**The shear modulus, mean nearest-neighbour distance, longitudinal speed of sound and density of crystals that contain selenium as calculated**

Calculations with PET-OMat-S in UPET supply the shear modulus, mean nearest-neighbour distance, longitudinal speed of sound and density of 11 crystals that contain selenium, and the table collects the results.

<table>
<tr><th>crystal</th><th>structure</th><th>shear modulus (GPa)</th><th>mean nearest-neighbour distance (Å)</th><th>longitudinal speed of sound (km/s)</th><th>density (g/cm³)</th></tr>
<tr><td>LiCdAgSiSe4</td><td>I-4</td><td>16.39</td><td>2.4342</td><td>3.6</td><td>4.66</td></tr>
<tr><td>Mg3Zn2Cd5Se4S6</td><td>P1</td><td>19.24</td><td>2.4851</td><td>4.3</td><td>4.18</td></tr>
<tr><td>ZnCuAgSnSe4</td><td>P1</td><td>18.83</td><td>2.4954</td><td>3.7</td><td>5.47</td></tr>
<tr><td>Zn6Te3Se2S</td><td>P3m1</td><td>23.71</td><td>2.5056</td><td>4.0</td><td>5.14</td></tr>
<tr><td>Cd2CuAg3Sn2Se8</td><td>C2</td><td>15.15</td><td>2.5711</td><td>3.5</td><td>5.50</td></tr>
<tr><td>Hg5SeS4</td><td>Cm</td><td>16.44</td><td>2.6072</td><td>3.1</td><td>7.25</td></tr>
<tr><td>CdAg2SnSe4</td><td>Ama2</td><td>9.34</td><td>2.6101</td><td>3.1</td><td>5.40</td></tr>
<tr><td>Zn2Cd2Te3Se</td><td>Pmm2</td><td>17.90</td><td>2.6515</td><td>3.4</td><td>5.44</td></tr>
<tr><td>Mg3ZnSe4</td><td>R-3m</td><td>30.17</td><td>2.7319</td><td>4.7</td><td>4.59</td></tr>
<tr><td>Sc2Te2Se</td><td>P-6m2</td><td>16.77</td><td>2.8049</td><td>4.0</td><td>4.56</td></tr>
<tr><td>Sn3PbSe2S2</td><td>P4/mmm</td><td>23.38</td><td>2.9985</td><td>3.6</td><td>6.03</td></tr>
</table>

If we order the crystals by longitudinal speed of sound, we see that those with a higher longitudinal speed of sound mostly also have a higher shear modulus, though not in every case. Compare Sc2Te2Se with Sn3PbSe2S2: Sc2Te2Se has the higher longitudinal speed of sound, 4.0 km/s against 3.6 km/s, while its shear modulus of 16.77 GPa is lower than the 23.38 GPa of Sn3PbSe2S2. The shear modulus ranges from 9.34 GPa for CdAg2SnSe4 up to 30.17 GPa for Mg3ZnSe4, so these two crystals mark the lowest and the highest shear modulus in the table.

Calculations of this kind do not show whether all of these crystals can actually be made, and some of them exist only on paper.